# Table of density and mean nearest-neighbour distance for crystals of space group P4/mmm

This table contains 9 crystals of space group P4/mmm with their density and mean nearest-neighbour distance, calculated with SevenNet-0 in SevenNet 0.13.0. Unlike the other columns, mean atomic mass does not come from the calculations but from the formula.

```
crystal    density (g/cm³)  mean atomic mass (u)  mean nearest-neighbour distance (Å)
TaW                  17.65                182.39                               2.8003
PdPtW6               18.30                175.57                               2.7862
CdPd                 10.32                109.41                               2.8517
Ba3ZnP2S              3.98                 81.63                               2.7952
WMoSi4                7.94                 65.36                               2.6086
FeCo2Ni               9.50                 58.10                               2.3967
RbLaSn2O6             6.60                 55.78                               2.2178
Rb2Zr2O5              4.58                 48.15                               2.2701
LaYSc2O6              5.17                 41.37                               2.1923
```

In most cases, the higher the mean atomic mass, the larger the mean nearest-neighbour distance. TaW and CdPd do not follow this tendency. The mean atomic mass of TaW is higher (182.39 u vs. 109.41 u), yet its mean nearest-neighbour distance is smaller than that of CdPd (2.8003 Å vs. 2.8517 Å). Of all entries, CdPd has the largest mean nearest-neighbour distance, at 2.8517 Å, and LaYSc2O6 the smallest, at 2.1923 Å.